# Calculated c-axis Drude plasma energy and minimum optical phonon frequency of elemental crystals

Calculated values of the c-axis Drude plasma energy and minimum optical phonon frequency are presented for 11 elemental crystals. The calculations were carried out with GPAW at the PBE level.

| crystal | c-axis Drude plasma energy (eV) | min. optical phonon at Γ (cm⁻¹) |
|---|---|---|
| Lu (hcp) | 5.12 | 69.3 |
| Sn (I4_1/amd) | 8.23 | 42.8 |
| Sc (hcp) | 4.85 | 134.0 |
| Ir (hcp) | 10.40 | 119.6 |
| Na (hcp) | 5.99 | 54.8 |
| Hf (hcp) | 4.26 | 81.7 |
| Be (hcp) | 4.81 | 472.1 |
| Os (hcp) | 9.30 | 163.0 |
| Mg (hcp) | 8.06 | 126.8 |
| Si (I4_1/amd) | 10.71 | 132.4 |
| Tl (hcp) | 8.16 | 31.3 |

Comparison of the c-axis Drude plasma energy with the minimum optical phonon frequency reveals no consistent trend across these crystals. Values of the c-axis Drude plasma energy range from 4.26 eV for Hf to 10.71 eV for Si.